Calculated mean nearest-neighbour distance and band gap of films that contain sulfur

The table lists 18 films that contain sulfur with their mean nearest-neighbour distance and band gap. All values were calculated with PBEsol in the unnamed plane-wave code.

```
crystal            crystal structure                    film  mean nearest-neighbour distance (Å)  band gap (eV)
ThS2(001)                       Pnma                  17.1 Å                               2.7753          1.240
YbTlSeS(11-20)                   R3m                   8.0 Å                               2.7367          0.000
SnSeS(110)                      Imma                  10.6 Å                               2.5664          0.515
Cd4Se3S(010)                      Cm                   6.4 Å                               2.5387          1.817
CdS(110)                 zinc blende                  10.3 Å                               2.4787          1.546
Cd4As2S(11-20)                  P3m1                   4.4 Å                               2.4762          1.802
MgHgS2(010)                       Cm                  10.3 Å                               2.4328          1.680
InAgS2(010)                   Pna2_1                   4.1 Å                               2.3979          1.945
CuBiS2(100)                     Pnma                   9.2 Å                               2.3564          0.361
WPbS4(001)                    I4_1/a                  11.6 Å                               2.3116          0.873
SrS3(010)                       Aea2                   4.0 Å                               2.3038          1.490
Na2PS3(110)                     C2/m                   5.6 Å                               2.2828          2.913
MgZn4S5(100)                    Imm2                   5.7 Å                               2.2803          2.509
Cu2GeS3(010)                    Imm2                  22.1 Å                               2.2226          0.000
Ta10C3S5N2(11-20)                  –   8 Å, N at the surface                               2.2167          0.000
ZnBeS2(11-20)                    R3m                   3.6 Å                               2.0657          3.740
Ru2W2SO7(010)                      –  14 Å, S at the surface                               1.9798          0.000
PbSO3(010)                    P2_1/m                  10.6 Å                               1.7254          3.064
```

Here the band gap and the mean nearest-neighbour distance seem unrelated. Neither tracks the other in a clear way. The mean nearest-neighbour distance ranges from 1.7254 Å for PbSO3(010) to 2.7753 Å for ThS2(001).